This table contains 12 silver-doped crystals that contain oxygen. Their gap between filled and empty levels and maximum atomic spin moment were computed with HSE06 in VASP. The structures used had been relaxed beforehand with r2SCAN.

| crystal | crystal structure | defect | gap between filled and empty levels (eV) | max. spin moment of an atom (μB) |
|---|---|---|---|---|
| LaAlO3 | R-3c | Ag-doped, cell of 40 atoms | 2.3 | 0.82 |
| MgTi2O5 | Cmcm | Ag-doped, cell of 48 atoms | 2.2 | 0.53 |
| Ba6Ni5O15 | R32 | Ag-doped, cell of 26 atoms | 1.8 | 1.93 |
| ZnSiO3 | R-3 | Ag-doped, cell of 40 atoms | 1.4 | 0.55 |
| ZnSnO3 | R3c | Ag-doped, cell of 40 atoms | 1.3 | 0.50 |
| TiZnO3 | R-3 | Ag-doped, cell of 40 atoms | 1.3 | 0.54 |
| MgZnO2 | P3m1 | Ag-doped, cell of 36 atoms | 1.2 | 0.42 |
| CaCdC2O6 | R-3 | Ag-doped, cell of 40 atoms | 1.1 | 0.54 |
| Mg3Zn5O8 | Cm | Ag-doped, cell of 32 atoms | 0.9 | 0.36 |
| Al2CdSO3 | R-3m | Ag-doped, cell of 28 atoms | 0.6 | 0.28 |
| GeO2 | P4_12_12 | Ag-doped, cell of 24 atoms | 0.6 | 0.30 |
| CdSnO3 | R32 | Ag-doped, cell of 30 atoms | 0.0 | 0.40 |

Values of maximum atomic spin moment extend from 0.28 μB, calculated for Ag-doped Al2CdSO3, up to 1.93 μB, calculated for Ag-doped Ba6Ni5O15. In most cases, the gap between filled and empty levels is larger where the maximum atomic spin moment is larger.

One departure is seen for Ag-doped CaCdC2O6, whose maximum atomic spin moment of 0.54 μB is larger than the 0.50 μB of Ag-doped ZnSnO3, while its gap between filled and empty levels of 1.1 eV is smaller than the 1.3 eV of Ag-doped ZnSnO3. A further exception is formed by Ag-doped ZnSiO3 and Ag-doped MgTi2O5: Ag-doped ZnSiO3 has the larger maximum atomic spin moment of the two (0.55 μB against 0.53 μB), yet its gap between filled and empty levels is smaller than that of Ag-doped MgTi2O5 (1.4 eV against 2.2 eV). Ag-doped MgTi2O5 and Ag-doped CaCdC2O6 have nearly the same maximum atomic spin moment (0.53 μB and 0.54 μB), but clearly different values of gap between filled and empty levels (2.2 eV and 1.1 eV).